The table below lists surface energy, mean nearest-neighbour distance, density of states near the Fermi level and work function for 14 films with (110) faces, calculated with PBE in the unnamed code.

```
crystal,crystal structure,film,surface energy (J/m²),mean nearest-neighbour distance (Å),DOS within 0.2 eV of the Fermi level (states/eV per atom),work function (eV)
TaVC2(110),P4/mmm,10.8 Å,1.4,2.099,0.557,3.88
CoSi(110),CsCl type,17.7 Å,0.9,2.368,0.660,4.81
Co(110),fcc,7.5 Å,2.5,2.377,1.122,4.37
Fe3CoNi2(110),Pmmm,8.2 Å,2.2,2.470,1.016,4.86
Al2Cu(110),antifluorite,8.2 Å,1.3,2.504,0.496,4.51
Al2CoRu(110),Heusler,8.3 Å,2.3,2.510,0.869,4.74
Al5NiPt2Ru2(110),P4mm,4.4 Å,1.7,2.538,0.806,4.79
NiRu3(110),Cmc2_1,13.5 Å,3.0,2.562,1.328,4.75
CoPt(110),P4/mmm,5.7 Å,2.2,2.626,1.519,5.07
FeHgPt2(110),P4/mmm,8.1 Å,1.3,2.665,0.717,4.79
InAuSn(110),C2/m,10.7 Å,0.5,2.801,0.467,4.11
In2TeSe(110),P4/mmm,15.3 Å,0.2,2.962,0.522,4.31
LaAs(110),rock salt,15.3 Å,1.1,3.028,0.262,3.37
ZnPb(110),CsCl type,12.9 Å,0.4,3.105,0.536,3.82
```

- The density of states near the Fermi level is highest for CoPt(110), with 1.519 states/eV per atom, and lowest for LaAs(110), with 0.262 states/eV per atom.
- Crystals with a higher surface energy tend to have a higher density of states near the Fermi level as well, though not in every case.
- LaAs(110) and In2TeSe(110) go against this tendency. LaAs(110) has the higher surface energy (1.1 J/m² against 0.2 J/m²), yet its density of states near the Fermi level is lower (0.262 states/eV per atom against 0.522 states/eV per atom).
- The mean density of states near the Fermi level is 1.037 states/eV per atom for the 5 crystals that contain cobalt and 0.632 states/eV per atom for the rest.